### Debye temperature, density and mean nearest-neighbour distance in a set of crystals of space group R-3m

Calculations with PET-OMat-S, performed in UPET 0.3.1, provide the Debye temperature, density and mean nearest-neighbour distance of the 15 crystals of space group R-3m tabulated below.

```
crystal	elastic Debye temperature (K)	density (g/cm³)	mean nearest-neighbour distance (Å)
FeCoPt2	340	15.2	2.6685
Ni4Pt	409	11.9	2.4897
Hf3Nb2N5	481	11.5	2.2401
Nb2AgRu3	365	10.2	2.7043
TaVGe2	278	9.2	2.5455
Co3Cu	447	9.0	2.4682
YbMnO2	331	8.7	2.3129
CoNiTe2	190	8.4	2.6284
Zr3V2CN4	661	6.8	2.1994
Al2Co2Ag	372	6.7	2.5347
Al3Co2Ni2	463	6.1	2.4640
ZrNiSi4	490	4.6	2.3996
Zn2Cr3AlS8	408	3.7	2.3701
NaAgCl2	180	3.7	2.8199
K4CuP2	212	2.0	2.8421
```

The Debye temperature ranges from 180 K for NaAgCl2 to 661 K for Zr3V2CN4. The Debye temperature and the mean nearest-neighbour distance show a broad tendency to run in opposite directions. Crystals with a higher Debye temperature mostly have a smaller mean nearest-neighbour distance. The trend does not hold for all pairs. The Debye temperature of Ni4Pt is higher than that of YbMnO2 (409 K against 331 K), but its mean nearest-neighbour distance is larger (2.4897 Å against 2.3129 Å). Another case of this kind concerns Nb2AgRu3 and TaVGe2. The Debye temperature of Nb2AgRu3, at 365 K, is higher than the 278 K found for TaVGe2. Nevertheless, its mean nearest-neighbour distance is larger, with 2.7043 Å compared with 2.5455 Å.